The table that follows gives calculated values of density, minimum optical phonon frequency and maximum zone-centre phonon frequency without LO shift for 8 crystals that contain tin. All calculations were run in the chgnet package with CHGNet 0.3.0.

| crystal | structure | density (g/cm³) | min. optical phonon at Γ (cm⁻¹) | max. phonon at Γ, no LO shift (cm⁻¹) |
|---|---|---|---|---|
| MoSnO4 | Pmn2_1 | 6.2 | -226.4 | 591.9 |
| WSnO5 | I4mm | 4.8 | -90.4 | 929.6 |
| SnO2 | P6_222 | 3.6 | -82.6 | 824.6 |
| SiGeSnO6 | P2 | 3.3 | -78.9 | 1000.3 |
| AuSn | NiAs type | 10.9 | 13.4 | 87.2 |
| IrSn | NiAs type | 12.9 | 31.5 | 128.2 |
| SnS2 | Fd-3m | 4.1 | 65.0 | 291.0 |
| GeSnO4 | Cmmm | 6.3 | 97.5 | 734.5 |

The table shows a general tendency for the density to decrease with increasing maximum zone-centre phonon frequency without LO shift, even if individual crystals depart from it. The tendency is not without exceptions. Thus GeSnO4 has a higher maximum zone-centre phonon frequency without LO shift than SnS2 (734.5 cm⁻¹ against 291.0 cm⁻¹), yet its density is higher: 6.3 g/cm³ compared with 4.1 g/cm³. A word on reading the phonon table is in order. Any frequency listed with a negative sign is in fact imaginary, and its presence means that the structure, as given, is not stable.